For 10 crystals of space group Amm2, we collect here the minimum direct gap, mean nearest-neighbour distance and density as obtained from vdW-DF-cx calculations carried out in SIESTA.

| crystal | minimum direct gap (eV) | mean nearest-neighbour distance (Å) | density (g/cm³) |
|---|---|---|---|
| ZnSnO3 | 0.510 | 1.9936 | 4.61 |
| TiPN3 | 0.513 | 1.7164 | 3.10 |
| MgZn2CdO4 | 0.791 | 2.0018 | 5.01 |
| ZnGeO3 | 1.475 | 1.8253 | 4.33 |
| SnPbO3 | 1.596 | 2.1331 | 8.68 |
| AlGa3B2N6 | 2.184 | 1.6479 | 3.92 |
| BaSrTi2O6 | 2.211 | 2.0943 | 5.60 |
| ZnSiO3 | 3.145 | 1.7194 | 3.64 |
| NaLaZr2O6 | 3.378 | 2.1615 | 5.25 |
| BaCaHf2O6 | 3.984 | 2.1589 | 7.43 |

In most cases, a crystal with a larger mean nearest-neighbour distance than another also has a higher density. An example of an exception is provided by NaLaZr2O6 and SnPbO3. The mean nearest-neighbour distance is larger for NaLaZr2O6 (2.1615 Å) than for SnPbO3 (2.1331 Å), but the density is lower for NaLaZr2O6, at 5.25 g/cm³ against 8.68 g/cm³. A consistent rise in density appears down the group in the series ZnSiO3 3.64 g/cm³, ZnGeO3 4.33 g/cm³, ZnSnO3 4.61 g/cm³.